### Minimum direct gaps calculated for crystals that contain silicon

The 10 crystals that contain silicon in the table below were treated with LDA in GPAW 26.7.0, and their calculated minimum direct gaps are listed. All calculations were carried out on structures relaxed beforehand with PBEsol. It should be borne in mind that the mean atomic mass is determined by the formula and not by the calculations.

| crystal | structure | minimum direct gap (eV) | mean atomic mass (u) |
|---|---|---|---|
| SiGe | R-3m | 0.842 | 50.36 |
| SrSi2 | Pnma | 0.799 | 47.93 |
| Si2GeSn3N8 | Pm | 1.229 | 42.64 |
| Si5Ge | Imm2 | 0.929 | 35.51 |
| SnSiO4 | P2_1/c | 1.862 | 35.13 |
| Zr2SiGeO8 | P3 | 4.570 | 34.26 |
| SiGe3O8 | Immm | 1.996 | 31.16 |
| Si3GeO8 | P2/m | 3.804 | 23.74 |
| SiO2 | Cmce | 5.318 | 20.03 |
| SiC3 | P3m1 | 2.799 | 16.03 |

Broadly speaking, the minimum direct gap and the mean atomic mass move in opposite directions: where the former is larger, the latter is usually lower. Zr2SiGeO8 and SiC3 depart from this pattern: with 4.570 eV against 2.799 eV, Zr2SiGeO8 has the larger minimum direct gap, yet its mean atomic mass of 34.26 u is higher than the 16.03 u found for SiC3. At 5.318 eV, the minimum direct gap of SiO2 is the largest in the set. The smallest value, 0.799 eV, belongs to SrSi2.